# Point defects in crystals that contain tellurium, density of states near the Fermi level and maximum atomic spin moment

This table holds the calculated density of states near the Fermi level and maximum atomic spin moment of 12 point defects in crystals that contain tellurium. The calculations were done in VASP 6.6.1 at the PBE level.

| crystal | crystal structure | defect | DOS within 0.4 eV of the Fermi level (states/eV per atom) | max. spin moment of an atom (μB) |
|---|---|---|---|---|
| MnTe | NiAs type | Te vacancy, cell of 35 atoms | 0.4 | 3.991 |
| Mn3NiTe4 | P2/m | 6.25% Sb | 0.7 | 3.774 |
| Cr2TeSe | P-3m1 | Te-on-Se antisite, cell of 32 atoms | 0.6 | 3.736 |
| Zr6MnTe2 | P-62m | Mn-on-Zr antisite (13-fold site), cell of 27 atoms | 0.9 | 3.716 |
| CrTe | rock salt | Fe-doped, cell of 32 atoms | 0.6 | 3.691 |
| Fe2TeO6 | P4_2/mnm | O vacancy (site 1 of 2), cell of 35 atoms | 0.5 | 3.634 |
| MnTe2 | Pa-3 | 6.25% Bi | 0.7 | 3.616 |
| MnNiTeSe | P3m1 | 16.7% P | 0.6 | 3.557 |
| CrFeTe2 | P3m1 | 16.7% In | 0.7 | 3.380 |
| Cr5Te8 | P-3m1 | 10% V | 0.4 | 3.050 |
| FeTe | NiAs type | Fe vacancy, cell of 31 atoms | 1.0 | 2.252 |
| MgTiSnTe4 | – | Sn-on-Mg antisite, sheet, cell of 28 atoms | 0.5 | 0.471 |

The largest maximum atomic spin moment in the table belongs to the Te vacancy in MnTe, with 3.991 μB, and the smallest to the Sn-on-Mg antisite in MgTiSnTe4, with 0.471 μB. In this table, the density of states near the Fermi level and the maximum atomic spin moment show no clear relation.